### Calculated formation energy and lattice parameter c for crystals with the wurtzite structure

The table lists formation energy and lattice parameter c for 10 crystals with the wurtzite structure, calculated with SevenNet-0+D3(BJ) in SevenNet 0.13.0. The mean atomic mass follows directly from the formula and is not a calculated value.

```
crystal  mean atomic mass (u)  formation energy (eV/atom)   c (Å)
MgO                        20                       -2.73  5.0887
LiBr                       43                       -1.74  6.6703
AlN                        20                       -1.54  4.9737
ZnO                        41                       -1.48  5.2660
CdS                        72                       -0.68  6.7861
CdSe                       96                       -0.57  7.0920
BP                         21                       -0.46  5.2676
ZnTe                       96                       -0.40  7.0546
CdTe                      120                       -0.36  7.5597
SiC                        20                       -0.32  5.0281
```

In most cases a higher mean atomic mass comes with a larger lattice parameter c. The comparison between ZnO and BP breaks the pattern. The mean atomic mass is 41 u for ZnO and 21 u for BP, but the lattice parameter c of ZnO, 5.2660 Å, is smaller than the 5.2676 Å found for BP. Averaged over the 3 crystals that contain cadmium, the lattice parameter c is 7.1459 Å, against 5.6213 Å for the remaining ones.